## Band gap, mean nearest-neighbour distance and density of states near the Fermi level of films that contain zinc

The following table covers 10 films that contain zinc. Their band gap, mean nearest-neighbour distance and density of states near the Fermi level are not measured values but results of LDA calculations that I carried out with SIESTA.

| crystal | crystal structure | film | band gap (eV) | mean nearest-neighbour distance (Å) | DOS within 0.2 eV of the Fermi level (states/eV per atom) |
|---|---|---|---|---|---|
| Zn2Ni3Sn2(001) | C2/m | 14.1 Å | 0.0 | 2.412 | 0.46 |
| Zn2GaInNi4(110) | – | 8 Å, In at the surface | 0.0 | 2.408 | 0.52 |
| Ti2Zn(001) | – | 11 Å, Ti at the surface | 0.0 | 2.666 | 1.32 |
| Nb2Zn3Cd3(111) | – | 9 Å, Cd at the surface | 0.0 | 2.668 | 0.72 |
| ZnSnN2(11-20) | P-6m2 | 5.4 Å | 0.0 | 2.053 | 0.30 |
| Hf4ZnSn(010) | C2/m | 5.4 Å | 0.0 | 2.862 | 1.12 |
| Nb2Zn3Ir3(111) | – | 9 Å, Ir at the surface | 0.0 | 2.602 | 0.70 |
| NbZn3(111) | – | 9 Å, Zn at the surface | 0.0 | 2.606 | 0.70 |
| Nb2Zn3Ag3(111) | – | 9 Å, Ag at the surface | 0.0 | 2.714 | 0.82 |
| ZnSnSb2(11-20) | R3m | 6.7 Å | 0.0 | 2.686 | 0.52 |

Crystals with a larger mean nearest-neighbour distance mostly have a higher density of states near the Fermi level as well. The tendency does not hold for Nb2Zn3Ag3(111) and Ti2Zn(001). The mean nearest-neighbour distance is 2.714 Å for Nb2Zn3Ag3(111) and 2.666 Å for Ti2Zn(001), so it is larger for Nb2Zn3Ag3(111), whereas the density of states near the Fermi level of Nb2Zn3Ag3(111) (0.82 states/eV per atom) is lower than that of Ti2Zn(001) (1.32 states/eV per atom).